For 8 crystals of space group P-4m2, band gaps were calculated with LAK in VASP. The table sums up what came out. All structures used here come from an earlier relaxation with r2SCAN. Mean atomic mass is listed for reference only. It comes from the formula, not from the calculations.

| crystal | band gap (eV) | mean atomic mass (u) |
|---|---|---|
| ZrTiSe4 | 0.4 | 75.8 |
| Si3GeO8 | 5.3 | 23.7 |
| ZrTiCo2Sb2 | 1.2 | 83.4 |
| Ca3Hf3Cd2C2 | 0.0 | 90.5 |
| Mg2Co3Pd3C2 | 0.0 | 56.9 |
| Ti2CuSb3 | 0.0 | 87.4 |
| ZrTiS4 | 0.7 | 44.6 |
| ZrTiO4 | 2.9 | 33.8 |

Sorting by mean atomic mass mostly sorts by band gap in reverse: crystals with a higher mean atomic mass generally show a smaller band gap. Compare ZrTiCo2Sb2 with Mg2Co3Pd3C2: ZrTiCo2Sb2 has the higher mean atomic mass, 83.4 u against 56.9 u, and still its band gap is larger, 1.2 eV against 0.0 eV.